### Calculated minimum optical phonon frequency and formation energy for crystals that contain indium

Below are the minimum optical phonon frequency and formation energy for 7 crystals that contain indium, calculated with PBEsol as implemented in VASP 6.6.1.

| crystal | min. optical phonon at Γ (cm⁻¹) | formation energy (eV/atom) |
|---|---|---|
| Ba2NbInO6 (P4/mmm) | -196.55 | -2.657 |
| GaIn3Te4 (I422) | -47.37 | -0.213 |
| AlIn3 (P4/mmm) | 32.66 | 0.082 |
| AlIn4As2P3 (Cm) | 49.73 | -0.255 |
| GaInGeO4 (R3m) | 52.01 | -1.479 |
| InCuAuBi (P3m1) | 79.17 | -0.063 |
| LiInS2 (R3m) | 90.60 | -0.894 |

The minimum optical phonon frequency is highest for LiInS2, at 90.60 cm⁻¹, and lowest for Ba2NbInO6, at -196.55 cm⁻¹. The formation energy does not follow the minimum optical phonon frequency in any clear way in this set. In the phonon table, any negative frequency should be read as an imaginary one. An imaginary frequency means the structure is not stable in this form.